All entries in the table come from PET-OMAD-S calculations in UPET and give the Young's modulus, elastic constant C33 and formation energy of 9 crystals of space group R3m.

\begin{tabular}{lrrr}
\hline
crystal & Young's modulus (GPa) & C33 (GPa) & formation energy (eV/atom) \\
\hline
HfSi4GeN8 & 433.60 & 509.4 & -0.9362 \\
InBP2 & 113.28 & 229.7 & 0.1250 \\
Al7As5P2 & 95.99 & 138.3 & -0.4649 \\
Al3Ga2SbAs4 & 84.06 & 123.6 & -0.2978 \\
Al4As2PN & 79.84 & 183.9 & -0.4441 \\
In2AsP & 71.91 & 109.6 & -0.1944 \\
Al3InSb4 & 66.83 & 95.1 & -0.0965 \\
Zn2Hg3Te3Se2 & 41.36 & 84.3 & -0.2616 \\
Mg3Hg4Se5S2 & 36.40 & 78.8 & -0.6494 \\
\hline
\end{tabular}

The elastic constant C33 is highest for HfSi4GeN8, at 509.4 GPa, and lowest for Mg3Hg4Se5S2, at 78.8 GPa. Crystals with a higher Young's modulus tend to have a higher elastic constant C33 as well. Exceptions exist. One is Al7As5P2, whose Young's modulus of 95.99 GPa is higher than the 79.84 GPa of Al4As2PN, while its elastic constant C33 of 138.3 GPa is lower than the 183.9 GPa of Al4As2PN.